The table lists density of states near the Fermi level, change in volume per atom, distance to the site's neighbours and substitution energy for 9 carbon-doped crystals. We compute every value with PBE, running VASP.

```
crystal	crystal structure	defect	DOS within 0.4 eV of the Fermi level (states/eV per atom)	change in volume (%)	mean distance to neighbours (Å)	substitution energy (eV)
HfTiN	Cmmm	C-doped, cell of 24 atoms	0.499	0.732	2.21	1.8
HfTi4N5	C2/m	C-doped, cell of 30 atoms	0.398	0.384	2.17	1.5
Hf3TiN4	Pm-3m	C-doped, cell of 32 atoms	0.360	0.454	2.21	1.1
Zr2HfTiN4	R3m	C-doped, cell of 32 atoms	0.342	0.422	2.21	1.3
YB2	P6/mmm	C-doped, −1% biaxial strain in the (0001) plane, cell of 24 atoms	0.321	-0.161	1.86	0.5
Zr3HfN4	Pmmm	C-doped, cell of 32 atoms	0.312	0.482	2.28	1.3
MoB2	P6_3/mmc	C-doped, cell of 48 atoms	0.293	-0.322	1.70	2.4
ZrHfN2	P-6m2	C-doped, cell of 36 atoms	0.255	0.422	2.28	1.8
Ga2PN	P3m1	C-doped, cell of 36 atoms	0.102	-0.340	2.05	1.3
```

C-doped HfTiN has the largest change in volume per atom in the table, 0.732 %, and C-doped Ga2PN has the smallest, -0.340 %. The table shows a clear tendency. Crystals whose change in volume per atom is larger mostly have a distance to the site's neighbours that is larger too. One exception shows up with C-doped HfTiN and C-doped ZrHfN2: C-doped HfTiN has the larger change in volume per atom (0.732 % against 0.422 %), and still its distance to the site's neighbours is smaller, 2.21 Å against 2.28 Å. If we split the table, the 6 crystals that contain hafnium average 0.483 % in change in volume per atom, while the rest average -0.274 %.